**Films with (100) faces: band gap and ionisation energy**

The table that follows gathers 9 films with (100) faces together with their band gap and ionisation energy. The values are not measured but calculated, with PBE as implemented in GPAW. The geometries come from an earlier relaxation with PBEsol.

```
crystal,crystal structure,film,band gap (eV),ionisation energy (eV)
Al3In2P5(100),Imm2,8.0 Å,1.43,5.60
GaPO4(100),I-4,4.9 Å,3.08,7.80
GaIn2As3(100),I-4m2,8.4 Å,0.87,4.84
Al5As4P(100),I-4,17.8 Å,0.42,4.80
Te8S(100),C2,14.7 Å,0.53,4.53
ZnO(100),P4_2/mnm,8.3 Å,1.15,5.58
HfO2(100),P4_2/nmc,10.7 Å,3.73,5.64
Ga3As2P(100),Imm2,5.9 Å,0.28,5.05
AlPO4(100),I-4,5.1 Å,5.58,8.23
```

The highest ionisation energy in the table belongs to AlPO4(100) and the lowest to Te8S(100). On the whole, crystals with a larger band gap also have a higher ionisation energy, although the rule is not without exceptions. I note an exception in Te8S(100) and Ga3As2P(100). Although Te8S(100) has a larger band gap (0.53 eV) than Ga3As2P(100) (0.28 eV), its ionisation energy of 4.53 eV is lower than the 5.05 eV found for Ga3As2P(100). If I take only the 4 crystals that contain oxygen, the mean ionisation energy comes to 6.81 eV. The remaining crystals give a mean of 4.96 eV.